## Crystals that contain selenium: density and formation energy

Calculations with PBE+D3(BJ) in VASP were carried out for 13 crystals that contain selenium, and the resulting density and formation energy are tabulated below.

```
crystal,density (g/cm³),formation energy (eV/atom)
Pt3Se4S2 (P-3m1),9.4,-0.3907
Pt3TeSe5 (Cm),10.0,-0.3746
TiSn3Se6S2 (P3m1),5.5,-0.5711
HfWSeS3 (P3m1),7.5,-1.0273
P4SeS5 (Cm),3.2,-0.1114
NbPt3Se2S6 (P2/m),7.6,-0.5266
WSnSe2S2 (P3m1),6.9,-0.3418
GeSn3Se8 (P-3m1),5.9,-0.2994
Hf3Te2SeS3 (C2/m),7.3,-1.3144
GaInSe2 (P-6m2),5.3,-0.4987
Sb4Te5Se (C2/m),6.5,-0.1537
Ga2TeSe (P3m1),5.3,-0.4056
Zr2SeS3 (R3m),4.4,-1.4056
```

A density of 10.0 g/cm³ is calculated for Pt3TeSe5, the highest value in the table. The lowest, 3.2 g/cm³, belongs to P4SeS5. For these crystals, the density shows no clear dependence on the formation energy. For the 3 crystals that contain platinum, the density averages 9.0 g/cm³. The remaining crystals average 5.8 g/cm³.

No statement on whether these crystals can be made is implied by the calculations. Some of them have not been made and exist only on paper.